Table: formation energy, density and density of states near the Fermi level of crystals that contain niobium

The table below lists the formation energy, density and density of states near the Fermi level of 11 crystals that contain niobium, all calculated with r2SCAN+D3(BJ) in the unnamed plane-wave code.

```
crystal     structure  formation energy (eV/atom)  density (g/cm³)  DOS within 0.2 eV of the Fermi level (states/eV per atom)
Nb2PdSe2S4       C2/m                       -0.97            5.304                                                      0.163
TiTaNb2N4        P3m1                       -1.51            9.535                                                      0.261
HfTaNbC3         Imm2                       -0.89           11.805                                                      0.277
NbH5             I4/m                        0.57            4.564                                                      0.289
TaNbC2         P4/mmm                       -0.73           11.175                                                      0.322
Hf2TiNbN2        Amm2                       -1.33           10.408                                                      0.400
NbSi2Bi        P6_3mc                        0.70            5.642                                                      0.423
NbWS4           P-6m2                       -1.12            6.008                                                      0.444
NbMoS4          P-6m2                       -1.15            4.706                                                      0.448
Ti3NbSi4         Pmmm                       -0.54            5.014                                                      0.526
Nb2CuRu          Cmmm                       -0.07            9.637                                                      0.760
```

The highest density in the table was found for HfTaNbC3, at 11.805 g/cm³. The lowest density was that of NbH5, at 4.564 g/cm³. The formation energy and the density did not follow each other in any clear way here. For the 3 crystals that contain tantalum, the mean density came to 10.838 g/cm³. For the remaining crystals it came to 6.410 g/cm³.

Not all of these crystals have necessarily been made. Some exist only on paper, and the calculations did not decide the question.